## Calculated distance to the site's neighbours and change in volume per atom of point defects in crystals that contain oxygen

The following table gives distance to the site's neighbours and change in volume per atom for 7 point defects in crystals that contain oxygen. These are calculated values, obtained with the unnamed plane-wave code at the r2SCAN level.

| crystal | crystal structure | defect | mean distance to neighbours (Å) | change in volume (%) |
|---|---|---|---|---|
| Ba3V2O8 | R-3m | Ti-doped, cell of 26 atoms | 1.80 | 1.40 |
| SiO2 | P4_12_12 | 25% Nb | 1.91 | 17.28 |
| Ta2O5 | Pmmn | 6.25% Al | 1.91 | -0.98 |
| HfO2 | P4_2/nmc | 6.25% W | 2.02 | -0.70 |
| SrCuO2 | P4/mmm | In-doped, cell of 32 atoms | 2.07 | 2.51 |
| Ag2O | Pn-3m | F-doped, cell of 24 atoms | 2.21 | 3.01 |
| Y2CO | R-3m | F-doped, cell of 28 atoms | 2.60 | 0.54 |

The distance to the site's neighbours ranges from 1.80 Å for Ti-doped Ba3V2O8 to 2.60 Å for F-doped Y2CO. The distance to the site's neighbours and the change in volume per atom do not appear to be related in any consistent way here.